The table below lists the band gap, electron affinity and mean nearest-neighbour distance of 19 films with (110) faces, all calculated with LDA in CP2K 2026.2.

| crystal | crystal structure | film | band gap (eV) | electron affinity (eV) | mean nearest-neighbour distance (Å) |
|---|---|---|---|---|---|
| BP(110) | zinc blende | 12.8 Å | 0.31 | 5.342 | 1.919 |
| BAs(110) | zinc blende | 8.5 Å | 0.44 | 4.896 | 2.013 |
| InN(110) | zinc blende | 8.9 Å | 0.44 | 5.105 | 2.106 |
| Ti3Sn3Se2S10(110) | – | 8 Å, Se at the surface | 0.51 | 5.670 | 2.383 |
| In2SbAs(110) | I-42d | 13.4 Å | 0.52 | 4.261 | 2.657 |
| GaSb(110) | zinc blende | 4.3 Å | 0.92 | 4.011 | 2.578 |
| Ga2Cu2Te3Se(110) | – | 8 Å, Se at the surface | 0.97 | 4.053 | 2.450 |
| Ga2Cu2Te3S(110) | – | 8 Å, S at the surface | 0.97 | 4.166 | 2.395 |
| CdGeAs2(110) | I-42d | 4.2 Å | 1.01 | 4.387 | 2.395 |
| InAgSe2(110) | I-42d | 8.6 Å | 1.01 | 4.682 | 2.542 |
| PbS(110) | rock salt | 8.3 Å | 1.02 | 3.679 | 2.683 |
| Mn2As2O7(110) | C2/m | 5.2 Å | 1.28 | 4.595 | 1.756 |
| ZnTe(110) | zinc blende | 17.1 Å | 1.69 | 3.500 | 2.586 |
| TiO2(110) | I4_1/amd | 4.0 Å | 1.84 | 4.420 | 1.812 |
| MgO(110) | rock salt | 8.8 Å | 1.84 | 2.901 | 2.034 |
| LaSO(110) | Cmce | 5.4 Å | 1.91 | 2.065 | 2.147 |
| AlN(110) | zinc blende | 6.2 Å | 2.69 | 3.265 | 1.804 |
| ScAsO4(110) | I4_1/amd | 9.5 Å | 3.40 | 4.670 | 1.760 |
| ZrO2(110) | I4_1/amd | 5.7 Å | 3.87 | 3.117 | 1.950 |

The band gap and the electron affinity broadly move in opposite directions: a larger band gap usually comes with a smaller electron affinity. A counterexample is ScAsO4(110), whose band gap (3.40 eV) is larger than that of GaSb(110) (0.92 eV) but whose electron affinity (4.670 eV) is larger than the value for GaSb(110) (4.011 eV). ZrO2(110) stands out with the largest band gap, 3.87 eV, whereas the smallest value, 0.31 eV, is found for BP(110).